Data on crystals with the half-Heusler structure that contain tellurium: mean nearest-neighbour distance and band gap

This table gives mean nearest-neighbour distance and band gap for 6 crystals with the half-Heusler structure that contain tellurium. They were computed in GPAW at the PBE level.

```
crystal	mean nearest-neighbour distance (Å)	band gap (eV)
RbKTe	3.65	2.011
ScCoTe	2.62	0.889
CeTeO	2.92	0.652
LaCoTe	2.84	0.638
ZrTeO	2.76	0.585
MnCoTe	2.54	0.000
```

Across the table, the band gap tends to be larger in crystals whose mean nearest-neighbour distance is larger. The tendency does not hold for LaCoTe and ScCoTe. Although the mean nearest-neighbour distance of LaCoTe, 2.84 Å, is larger than that of ScCoTe, 2.62 Å, its band gap of 0.638 eV is smaller than the 0.889 eV of ScCoTe. The largest mean nearest-neighbour distance in the table belongs to RbKTe, at 3.65 Å, and the smallest to MnCoTe, at 2.54 Å. Measured band gaps are usually larger than those calculated with PBE.